The following table contains calculated values: the change in volume per atom and maximum atomic spin moment of 16 point defects in crystals that contain oxygen, obtained with PBEsol in VASP 6.6.1.

```
crystal       crystal structure                                                                 defect  change in volume (%)  max. spin moment of an atom (μB)
Al2GaInO6                    R3                                             Cd-doped, cell of 40 atoms                   1.6                             0.106
GaHO2                    Pmn2_1                                             Mg-doped, cell of 32 atoms                   1.2                             0.145
Sc3InO6                      Cm                                                               16.7% Zn                  −0.3                             0.193
CsClO3                   P2_1/m                                                               12.5% Se                   0.4                             0.200
Ga2In2GeO8                   Cm                                             Hg-doped, cell of 26 atoms                   3.0                             0.215
CaMgC2O6                    R-3                                             Al-doped, cell of 40 atoms                   1.9                             0.236
LiAlO2                     R-3m     Pb-doped, +1% biaxial strain in the (0001) plane, cell of 52 atoms                   1.6                             0.277
AlGaO3                      R32                                                               12.5% Ge                   1.2                             0.309
BaLi2MgAsPO8                 P3                                                               16.7% Hg                   4.3                             0.357
Sr2ZrSnO6                  I4/m                                                                8.33% N                   1.0                             0.485
SrLaAlO4                   I4mm                                              N-doped, cell of 35 atoms                   0.6                             0.492
NaRhO2                     R-3m  Ru-doped, +0.75% biaxial strain in the (0001) plane, cell of 28 atoms                   0.0                             0.632
SiGeO4                     Cmmm                                              V-doped, cell of 24 atoms                   2.8                             0.977
MgZnO2                       Cm                                                                 25% Ni                  −0.9                             1.515
CrBO3                      R-3c                                                               8.33% Cl                   9.0                             3.215
AlGaCu2O4                 P-3m1                                             Mn-doped, cell of 32 atoms                   0.5                             3.725
```

No clear connection between the change in volume per atom and the maximum atomic spin moment can be seen among these crystals. The change in volume per atom is largest for CrBO3 with 8.33% Cl, at 9.0 %, and smallest for MgZnO2 with 25% Ni, at −0.9 %.